Calculations with PET-OMAD-S in UPET gave the formation energy, density and mean nearest-neighbour distance of 11 crystals that contain phosphorus. The table shows the results. The mean atomic mass is not a calculated result. It follows from the formula. Whether every crystal here can be made is not shown by these calculations. Some have only been described on paper.

```
crystal             formation energy (eV/atom)  mean atomic mass (u)  density (g/cm³)  mean nearest-neighbour distance (Å)
Ba3SbP (Pmm2)                            −0.82                   113            4.061                               3.2294
Ca3Ag3AsP2 (P-6)                         −0.81                    65            5.465                               2.7384
Ba3Pd6SbAs2P3 (Cm)                       −0.77                    94            7.391                               2.6454
Al2AsP (R-3m)                            −0.30                    40            3.914                               2.5430
Al2In2As3P (Pmm2)                        −0.32                    67            4.533                               2.4708
AlIn3As2P2 (C2)                          −0.27                    73            4.779                               2.4634
Al2Ga6AsP7 (P3m1)                        −0.42                    48            3.867                               2.3656
Al5GaP6 (Pmm2)                           −0.54                    33            2.647                               2.3650
AlGaPN (I-4m2)                            0.02                    35            4.558                               2.2797
B4Sb3P (P-43m)                            0.24                    55            5.702                               2.0998
B5Sb2P3 (R3m)                             0.02                    39            4.648                               2.0020
```

B4Sb3P has the highest formation energy in the table, 0.24 eV/atom. Ba3SbP has the lowest, −0.82 eV/atom. There is an inverse trend between the mean nearest-neighbour distance and the formation energy. Crystals with a larger mean nearest-neighbour distance mostly show a lower formation energy. Al2AsP and Al5GaP6 break the pattern. The mean nearest-neighbour distance is 2.5430 Å for Al2AsP and 2.3650 Å for Al5GaP6. The formation energy is −0.30 eV/atom for Al2AsP and −0.54 eV/atom for Al5GaP6, so that of Al2AsP is higher.